The table lists the Fermi velocity and density of states near the Fermi level of 8 crystals of space group Imm2, which we calculate with r2SCAN in the unnamed plane-wave code. A relaxation with PBEsol provides the crystal structures for these calculations. We add the mean atomic mass from the formula. It is not a result of the calculations.

| crystal | mean Fermi velocity (×10⁵ m/s) | mean atomic mass (u) | DOS within 0.2 eV of the Fermi level (states/eV per atom) |
|---|---|---|---|
| FeCoNi | 3.170 | 58 | 0.80 |
| Cs2NF | 1.837 | 75 | 1.32 |
| HfTi3 | 3.101 | 81 | 0.88 |
| HfMoAs2 | 3.286 | 106 | 0.17 |
| La3Sc | 2.230 | 115 | 1.56 |
| NiPtMo | 4.451 | 117 | 0.63 |
| TaAg2W | 2.850 | 145 | 0.88 |
| PdPtW | 5.405 | 162 | 0.52 |

Cs2NF gives the lowest Fermi velocity we find in this table, 1.837 ×10⁵ m/s, while PdPtW gives the highest Fermi velocity, 5.405 ×10⁵ m/s. As a tendency, the table pairs a higher density of states near the Fermi level with a lower Fermi velocity. La3Sc and Cs2NF go against this tendency: La3Sc has the higher density of states near the Fermi level (1.56 states/eV per atom against 1.32 states/eV per atom), yet its Fermi velocity is higher, 2.230 ×10⁵ m/s against 1.837 ×10⁵ m/s.